The table below collects the density of states near the Fermi level and work function for 14 sheets that contain selenium. Every value comes from an r2SCAN calculation carried out in VASP 6.6.1. The crystal structures used here had already been relaxed with PBE+D3(BJ) before these calculations were run.

```
crystal	form	DOS within 0.2 eV of the Fermi level (states/eV per atom)	work function (eV)
NbSe2	4 layers	0.83	5.74
TaPtSeS3	single layer	0.63	5.00
TaSe2	single layer	0.56	4.73
TaWSe2S2	single layer	0.54	5.72
NbWSe4	2 layers	0.49	5.56
VSnSeS3	2 layers	0.43	5.90
ReMoSe4	2 layers	0.41	4.33
TaSbSe4	3 layers	0.27	5.54
TiSnSe4	single layer	0.18	5.78
TiSnSe2S2	single layer	0.18	6.00
ZrSnSe4	2 layers	0.16	6.09
YNbSe4	3 layers	0.15	5.93
TiSn2Se6	2 layers	0.14	5.83
ZrSnSe2S2	2 layers	0.12	6.15
```

Looking at the density of states near the Fermi level and the work function side by side, one tends to fall as the other rises: a higher density of states near the Fermi level mostly comes with a smaller work function. Set against ReMoSe4, NbSe2 breaks the pattern: with 0.83 states/eV per atom its density of states near the Fermi level is higher than the 0.41 states/eV per atom of ReMoSe4, but with 5.74 eV its work function is larger than the 4.33 eV of ReMoSe4. The mean density of states near the Fermi level is 0.20 states/eV per atom among the 6 crystals that contain tin and 0.48 states/eV per atom among the rest. The density of states near the Fermi level ranges from 0.12 states/eV per atom for ZrSnSe2S2 up to 0.83 states/eV per atom for NbSe2.